# Computed Debye temperature and shear modulus for crystals that contain aluminium

For 16 crystals that contain aluminium, the table gives the Debye temperature and shear modulus. The calculations used PET-OMat-S as implemented in UPET.

| crystal | structure | elastic Debye temperature (K) | shear modulus (GPa) |
|---|---|---|---|
| Al2NiS4 | C2/m | 414.4 | 34.62 |
| TiAl10W | P312 | 546.4 | 76.35 |
| AlCu2Ir | R3m | 256.2 | 35.21 |
| Al5Co2NiIr2 | P2/m | 445.2 | 89.10 |
| Al3Fe5 | Cmmm | 525.2 | 83.38 |
| Al3Ga2Sb2As3 | Cm | 312.9 | 34.63 |
| Al3Ga | Cmmm | 268.5 | 15.53 |
| Al6NiCu2 | P-3m1 | 414.7 | 39.58 |
| AlCoRu | I4mm | 478.1 | 91.83 |
| TiTaAlCo | Pmmm | 324.6 | 49.95 |
| Zn2AlAuTe4 | I-42m | 193.1 | 19.40 |
| Al5InAs5P | Cm | 362.8 | 37.83 |
| Al3GaSbAs3 | Ima2 | 333.0 | 35.76 |
| Zn3Al5Au4 | P-42m | 125.5 | 7.96 |
| V3Al2N | P4_132 | 688.7 | 115.64 |
| Zr5Al2C3 | R-3m | 530.9 | 92.57 |

There is a tendency for the shear modulus to increase with the Debye temperature. Al2NiS4 and TiTaAlCo go against this tendency. The Debye temperature of Al2NiS4 is higher (414.4 K against 324.6 K), yet its shear modulus is lower (34.62 GPa against 49.95 GPa).

TiAl10W and AlCoRu are also an exception. TiAl10W has the higher Debye temperature (546.4 K against 478.1 K), yet its shear modulus is lower (76.35 GPa against 91.83 GPa). Averaged over the 3 crystals that contain gallium, the shear modulus is 28.64 GPa. The other crystals average 59.49 GPa. Of all entries, V3Al2N has the highest shear modulus (115.64 GPa). Zn3Al5Au4 has the lowest (7.96 GPa).